### Minimum direct gap, electron affinity and ionisation energy across films with (100) faces

Logged here are 7 films with (100) faces with their minimum direct gap, electron affinity and ionisation energy, computed at the r2SCAN+D3(BJ) level using the unnamed code. The crystal structures had been relaxed beforehand with PBEsol.

```
crystal             crystal structure                     film  minimum direct gap (eV)  electron affinity (eV)  ionisation energy (eV)
Mg2SiSnN4(100)                    I-4                   11.8 Å                     0.25                   5.146                    5.37
AlIn4As3P2(100)                 I-4m2                    8.4 Å                     1.52                   3.888                    5.31
AlIn2Sb2As(100)                  Imm2                    8.8 Å                     1.22                   3.851                    4.94
Mg5Zn10Te9S6(100)                   –   11 Å, S at the surface                     1.89                   3.733                    5.63
Mg5Zn10Te9Se6(100)                  –  11 Å, Se at the surface                     2.12                   3.579                    5.70
MgZn2Te3(100)                       –  11 Å, Te at the surface                     2.54                   3.271                    5.62
Sr2ZrTiO6(100)                   I4/m                    5.6 Å                     4.08                   1.575                    5.65
```

For ionisation energy, the extremes are Mg5Zn10Te9Se6(100) at 5.70 eV and AlIn2Sb2As(100) at 4.94 eV, the former being the highest and the latter the lowest in the set. There is a general tendency in the table for a higher ionisation energy to go with a larger minimum direct gap, although it does not hold for every pair. It does not hold for Mg2SiSnN4(100) against AlIn4As3P2(100): ionisation energy 5.37 eV against 5.31 eV, but minimum direct gap 0.25 eV against 1.52 eV, so the minimum direct gap of Mg2SiSnN4(100) is smaller. Taking only the 3 crystals that contain tellurium gives a mean ionisation energy of 5.65 eV. The rest of the table gives 5.32 eV. MgZn2Te3(100) and Sr2ZrTiO6(100) have almost the same ionisation energy (5.62 eV and 5.65 eV), yet their values of minimum direct gap differ clearly: 2.54 eV against 4.08 eV.